The table below lists the volume per atom, formation energy, density and Drude plasma energy of 18 crystals of space group I4/mmm. All values were calculated with r2SCAN in the unnamed code.

| crystal | volume per atom (Å³) | formation energy (eV/atom) | density (g/cm³) | Drude plasma energy (eV) |
|---|---|---|---|---|
| W3Mo2 | 15.79 | 0.00 | 15.6 | 7.614 |
| NbAu2 | 17.46 | -0.05 | 15.4 | 4.058 |
| Ta3Nb2 | 18.06 | 0.01 | 13.4 | 8.508 |
| Hf2TaC3 | 11.96 | -1.03 | 13.3 | 5.711 |
| Hf2Cu | 18.53 | -0.15 | 12.6 | 3.488 |
| NbPd3 | 15.27 | -0.45 | 11.2 | 4.511 |
| TiPd2 | 15.23 | -0.66 | 9.5 | 4.487 |
| LaCo2Ge2 | 17.00 | -0.52 | 7.9 | 3.832 |
| V2In | 15.88 | -0.02 | 7.6 | 4.199 |
| Ti3Pd2 | 16.05 | -0.42 | 7.4 | 3.696 |
| Nb2VCN2 | 10.41 | -0.97 | 7.4 | 6.967 |
| TiIn2 | 21.10 | -0.06 | 7.3 | 3.308 |
| Zr3CN2 | 12.40 | -1.69 | 7.0 | 6.503 |
| CsO2 | 23.04 | -0.82 | 4.0 | 1.761 |
| TiAl2 | 15.99 | -0.29 | 3.5 | 4.953 |
| CsN2 | 25.84 | -0.23 | 3.4 | 3.387 |
| Li2YB2C | 12.90 | -0.27 | 2.9 | 3.956 |
| LiMg2P2 | 19.85 | -0.45 | 2.0 | 3.149 |

In most cases, a larger volume per atom goes together with a lower Drude plasma energy. The trend does not hold for Ta3Nb2 and Li2YB2C. Although Ta3Nb2 has the larger volume per atom of the two (18.06 Å³ against 12.90 Å³), its Drude plasma energy is higher than that of Li2YB2C (8.508 eV against 3.956 eV).